Here 14 point defects in crystals that contain silicon appear with their defect formation energy and maximum gap near the Fermi level, each computed with PBEsol using VASP 6.6.1.

| crystal | crystal structure | defect | defect formation energy (eV) | max. gap near the Fermi level (eV) |
|---|---|---|---|---|
| Si7Ge | P-43m | Li interstitial, cell of 33 atoms | 0.121 | 0.25 |
| SiGe | Pmma | Ge-on-Si antisite, −1.2% biaxial strain in the (100) plane, cell of 32 atoms | -0.010 | 0.23 |
| Hf3Si3N8 | R3 | Hf vacancy, cell of 27 atoms | 11.378 | 2.17 |
| HfSiGeSnO8 | I-4m2 | O vacancy (3-fold site), cell of 23 atoms | 3.518 | 1.12 |
| ZnSiN2 | R3m | Zn-on-Si antisite, −1.2% biaxial strain in the (0001) plane, cell of 28 atoms | 1.895 | 1.41 |
| Si2GeSn3N8 | Pm | N vacancy (site 8 of 8), cell of 27 atoms | 0.999 | 0.68 |
| Si2Ge3SnN8 | Pm | Sn-on-Ge antisite (site 3 of 3), cell of 28 atoms | 1.484 | 2.01 |
| GeSiC2 | P3m1 | H interstitial, cell of 37 atoms | 3.059 | 1.76 |
| SrSi2 | Pnma | Si vacancy (site 2 of 3), cell of 23 atoms | 1.195 | 0.26 |
| Si9Ge | R3m | Ge-on-Si antisite (site 3 of 9), cell of 30 atoms | 0.027 | 0.42 |
| Si2C3 | I-4m2 | He interstitial, cell of 51 atoms | 3.106 | 1.32 |
| Si3Ge3N8 | R3 | H interstitial, cell of 29 atoms | 2.378 | 2.99 |
| SiGe2Sn3N8 | Pm | N vacancy (site 2 of 8), cell of 27 atoms | 1.110 | 0.61 |
| SiO2 | Ima2 | Si vacancy, cell of 35 atoms | 16.289 | 3.79 |

The defect formation energy peaks at 16.289 eV for the Si vacancy in SiO2 and bottoms out at -0.010 eV for the Ge-on-Si antisite in SiGe. Crystals with a larger maximum gap near the Fermi level mostly have a higher defect formation energy as well. The Sn-on-Ge antisite in Si2Ge3SnN8 and the O vacancy in HfSiGeSnO8 go against this tendency: the Sn-on-Ge antisite in Si2Ge3SnN8 has the larger maximum gap near the Fermi level (2.01 eV against 1.12 eV), yet its defect formation energy is lower (1.484 eV against 3.518 eV). A further counterexample comes from the N vacancy in Si2GeSn3N8 and the Si vacancy in SrSi2. The maximum gap near the Fermi level of the N vacancy in Si2GeSn3N8 (0.68 eV) exceeds that of the Si vacancy in SrSi2 (0.26 eV), yet the N vacancy in Si2GeSn3N8 has a defect formation energy of 0.999 eV, which is lower than the 1.195 eV of the Si vacancy in SrSi2. Of the crystals, 9 contain germanium. Their mean defect formation energy is 1.410 eV, compared with 6.773 eV for the rest.

The defect energies are for neutral defects, with atoms exchanged with the pure elements.